We calculated the band gaps for 10 crystals of space group I-42m that contain sulfur, using LDA in GPAW, and collected the results in the table that follows. Before any of this, the structures had been relaxed with a different method, r2SCAN. The mean atomic mass isn't a result of the calculations. It follows directly from the formula.

```
crystal    band gap (eV)  mean atomic mass (u)
Cu2PS4             0.000                    41
VCu3S4             0.000                    46
Li2GePbS4          2.059                    53
Mg2ZnHgS4          1.534                    55
MgCd3S4            1.355                    61
ZnCu2PbS4          0.000                    66
ZnCd3S4            0.985                    66
HfBeAg2S4          1.732                    66
Au3PS4             0.000                    94
CdAu2SnS4          0.000                    94
```

Averaged over the 3 crystals that contain copper, the band gap is 0.000 eV. For the remaining ones it is 1.095 eV. Sorting by band gap leaves the mean atomic masses scattered, so for this set there is no clear link between them.